This table summarises the refractive index and band gap of 7 crystals of space group I-42d. The values are not measured but were calculated with EV93 in VASP. Relaxation of the crystal structures was carried out in advance with r2SCAN. It should be kept in mind that the mean atomic mass is determined by the formula, not by the calculations.

```
crystal  mean atomic mass (u)  long-wavelength refractive index  band gap (eV)
LiAlS2                   24.5                             1.991          4.284
LiYS2                    40.0                             1.991          3.446
LiInS2                   46.5                             2.108          2.889
LiGaS2                   35.2                             2.111          3.713
GeSe2                    76.9                             2.525          2.021
MgSiAs2                  50.6                             2.988          1.617
Al2GeSe                  51.4                             3.095          1.618
```

Crystals with a larger band gap tend, on the whole, to have a lower refractive index. LiGaS2 departs from this tendency. Its band gap is larger than that of LiYS2 (3.713 eV against 3.446 eV), yet its refractive index is higher (2.111 against 1.991). A mean refractive index of 2.050 is found for the 4 crystals that contain sulfur, as against 2.869 for the rest of the table.